For 15 crystals of two elements, we collect here the density of states near the Fermi level and Fermi velocity as calculated with WC using FLEUR. Before these calculations, all structures were relaxed with PBE. The mean atomic mass is included for reference. It follows from the formula and is not an outcome of the calculations.

```
crystal               DOS within 0.2 eV of the Fermi level (states/eV per atom)  mean atomic mass (u)  mean Fermi velocity (×10⁵ m/s)
TaV (Cmmm)                                                                 1.71                115.95                            3.89
RuOs (Cmmm)                                                                1.46                145.65                            4.67
Co3Rh (Cmmm)                                                               1.33                 69.93                            2.83
TiAl (R-3m)                                                                1.13                 37.42                            2.85
TaAl2 (fluorite)                                                           1.08                 78.30                            3.58
IrRu (P4/mmm)                                                              0.93                146.64                            6.69
CoCu2 (P-3m1)                                                              0.79                 62.01                            3.96
PtMo (Pmma)                                                                0.74                145.52                            3.65
Ni2Si (antifluorite)                                                       0.71                 48.49                            4.32
GaBi (CsCl type)                                                           0.56                139.35                           11.60
Cu2Pt (I4/mmm)                                                             0.39                107.39                            7.63
AlPt (P4/mmm)                                                              0.35                111.03                            8.84
GaSe (NiAs type)                                                           0.30                 74.35                            8.00
Pt2Si (I4/mmm)                                                             0.25                139.41                           10.43
ScSb (rock salt)                                                           0.18                 83.36                            6.56
```

The density of states near the Fermi level and the Fermi velocity tend to run counter to each other, with a higher density of states near the Fermi level generally accompanied by a lower Fermi velocity. GaBi does not fit this tendency: its density of states near the Fermi level is higher than that of ScSb (0.56 states/eV per atom against 0.18 states/eV per atom), yet its Fermi velocity is higher (11.60 ×10⁵ m/s against 6.56 ×10⁵ m/s). At one end of the range sits GaBi, with a Fermi velocity of 11.60 ×10⁵ m/s. At the other end is Co3Rh, with 2.83 ×10⁵ m/s.